Density of states near the Fermi level and Fermi velocity for a set of crystals with the bcc structure

The 12 crystals with the bcc structure in the table are listed with their density of states near the Fermi level and Fermi velocity. These were obtained from calculations with PBEsol in FLEUR MaX-R8.1. The geometries come from an earlier relaxation with r2SCAN.

| crystal | DOS within 0.2 eV of the Fermi level (states/eV per atom) | mean Fermi velocity (×10⁵ m/s) |
|---|---|---|
| Sn | 0.589 | 14.570 |
| In | 0.482 | 14.442 |
| Sb | 0.629 | 14.089 |
| Ag | 0.287 | 13.606 |
| Bi | 0.667 | 13.333 |
| Pb | 0.590 | 13.126 |
| Cu | 0.312 | 10.715 |
| Mo | 0.626 | 7.854 |
| Pt | 0.996 | 6.613 |
| Cr | 0.687 | 5.335 |
| Fe | 0.991 | 3.837 |
| Ti | 2.304 | 2.962 |

A higher Fermi velocity generally goes with a lower density of states near the Fermi level. Compare Sb with Cu: the Fermi velocity is 14.089 ×10⁵ m/s and 10.715 ×10⁵ m/s, so Sb has the higher Fermi velocity. The density of states near the Fermi level of Sb (0.629 states/eV per atom) is nevertheless higher than that of Cu (0.312 states/eV per atom). The highest density of states near the Fermi level belongs to Ti (2.304 states/eV per atom), the lowest density of states near the Fermi level to Ag (0.287 states/eV per atom).